**Computed maximum atomic spin moment and surface energy of films that contain cobalt**

For 7 films that contain cobalt, the maximum atomic spin moment and surface energy were calculated with PBE in VASP and collected in the table below.

```
crystal          crystal structure   film  max. spin moment of an atom (μB)  surface energy (J/m²)
CoNi2Pd(010)                  C2/m  6.5 Å                              2.03                    1.9
HfCo(110)                CsCl type  6.7 Å                              0.00                    1.7
Fe2Co5(100)                   C2/m  3.9 Å                              2.83                    2.6
Co2RhRu(110)                P4/mmm  7.4 Å                              1.57                    2.5
Fe2CoNi(100)                I4/mmm  3.6 Å                              2.95                    2.3
TiAl2CoPt2(010)               Amm2  3.9 Å                              0.00                    1.7
CoTe2(001)                    Pnnm  9.8 Å                              0.00                    0.5
```

Where the surface energy was higher, the maximum atomic spin moment was mostly larger too. Fe2Co5(100) and Fe2CoNi(100) did not fit this. The surface energy of Fe2Co5(100) was higher (2.6 J/m² against 2.3 J/m²), but its maximum atomic spin moment, 2.83 μB, was smaller than the 2.95 μB of Fe2CoNi(100).